### Ionisation energy, band gap and electron affinity across films with (11-20) faces

For 6 films with (11-20) faces we calculated the ionisation energy, band gap and electron affinity with PBEsol in VASP 6.6.1, and the results are gathered in the table below.

| crystal | crystal structure | film | ionisation energy (eV) | band gap (eV) | electron affinity (eV) |
|---|---|---|---|---|---|
| Si3Sn(11-20) | R3m | 6.0 Å, H-capped | 4.79 | 1.368 | 3.42 |
| SiC(11-20) | wurtzite | 10.8 Å, H-capped | 5.03 | 2.623 | 2.40 |
| GaInS3(11-20) | R3c | 12.7 Å | 6.59 | 1.411 | 5.18 |
| La2MgHfO6(11-20) | – | 11 Å, O at the surface | 5.87 | 3.836 | 2.03 |
| Y2ScInN4(11-20) | R3m | 8.4 Å | 3.36 | 0.705 | 2.66 |
| NaLiCl2(11-20) | R-3m | 7.5 Å | 6.54 | 4.791 | 1.75 |

The largest band gap in the table belongs to NaLiCl2(11-20) (4.791 eV), and the smallest to Y2ScInN4(11-20) (0.705 eV). The electron affinity and the band gap broadly move in opposite directions here, with a larger electron affinity typically paired with a smaller band gap. One exception to this is GaInS3(11-20), which has a larger electron affinity than Y2ScInN4(11-20) (5.18 eV against 2.66 eV), yet its band gap of 1.411 eV is larger than the 0.705 eV of Y2ScInN4(11-20).